### Table of band gaps for crystals that contain silicon

For 11 crystals that contain silicon, the table gives the band gaps as calculated with B3LYP in the unnamed code. All crystal structures had been relaxed with another method, PBE, before these runs. The mean atomic mass follows from the formula alone and was not calculated.

```
crystal          band gap (eV)  mean atomic mass (u)
SiO2 (I4_1/amd)           8.15                 20.03
SiO2 (P1)                 7.70                 20.03
Y2Si2O7 (C2/m)            6.85                 31.45
Lu2Si2O7 (C2/m)           6.74                 47.10
Si2N2O (Imm2)             6.53                 20.04
Sc2Si2O7 (C2/m)           6.50                 23.46
In2Si2O7 (C2/m)           4.74                 36.16
GaInSiGeO7 (P1)           4.57                 36.11
Zn4SiGe3N8 (P1)           3.55                 38.72
Si7Sn (P-43m)             1.31                 39.41
Si2Ge3Sn (Imm2)           1.22                 65.46
```

SiO2 (I4_1/amd) has the largest band gap in the table, 8.15 eV, and Si2Ge3Sn the smallest band gap, 1.22 eV. A larger band gap tends to go with a lower mean atomic mass. Not all crystals follow this. Lu2Si2O7 has a larger band gap than GaInSiGeO7 (6.74 eV against 4.57 eV) but a higher mean atomic mass (47.10 u against 36.11 u). Likewise, Y2Si2O7 has a larger band gap than Si2N2O (6.85 eV against 6.53 eV), yet its mean atomic mass is higher, at 31.45 u against 20.04 u.